### Computed mean nearest-neighbour distance, band gap and effective electron mass for crystals that contain sodium

For 14 crystals that contain sodium, the mean nearest-neighbour distance, band gap and effective electron mass were calculated with PBEsol in VASP. The values are collected in the following table.

| crystal | structure | mean nearest-neighbour distance (Å) | band gap (eV) | electron mass (mₑ) |
|---|---|---|---|---|
| NaGaSe2 | I-42d | 2.53 | 1.74 | 0.200 |
| Na2MgSe2 | Ibam | 2.69 | 2.08 | 0.208 |
| Na3Li3Sb2 | P-6m2 | 2.92 | 0.97 | 0.122 |
| NaInSe2 | I-42d | 2.66 | 1.39 | 0.200 |
| NaMgHBr2 | Pmmm | 2.47 | 3.50 | 0.363 |
| NaCaHfNbO6 | F-43m | 2.15 | 2.50 | 0.477 |
| Na4GeO3 | Cc | 2.07 | 1.91 | 1.650 |
| KNa2InF6 | Fm-3m | 2.33 | 4.52 | 0.595 |
| NaZnHBr2 | Pmmm | 2.40 | 1.51 | 0.694 |
| NaLiAl2Si4O12 | C2 | 1.70 | 5.44 | 0.441 |
| Na6Se2ClO8F | Fm-3m | 1.97 | 3.81 | 0.557 |
| CsNaSn2Cl6 | P4/mmm | 2.95 | 0.55 | 0.135 |
| Na4TeSeO6 | P3 | 2.00 | 3.47 | 1.150 |
| NaInCl4 | R-3m | 2.65 | 1.74 | 0.429 |

For most pairs of crystals, the one with the larger mean nearest-neighbour distance has the smaller effective electron mass. One counterexample is NaZnHBr2, whose mean nearest-neighbour distance of 2.40 Å is larger than that of NaLiAl2Si4O12 (1.70 Å). Its effective electron mass of 0.694 mₑ is nevertheless larger than the 0.441 mₑ found for NaLiAl2Si4O12. The largest mean nearest-neighbour distance in the table belongs to CsNaSn2Cl6 (2.95 Å), the smallest to NaLiAl2Si4O12 (1.70 Å). With PBEsol, calculated band gaps usually fall below measured values.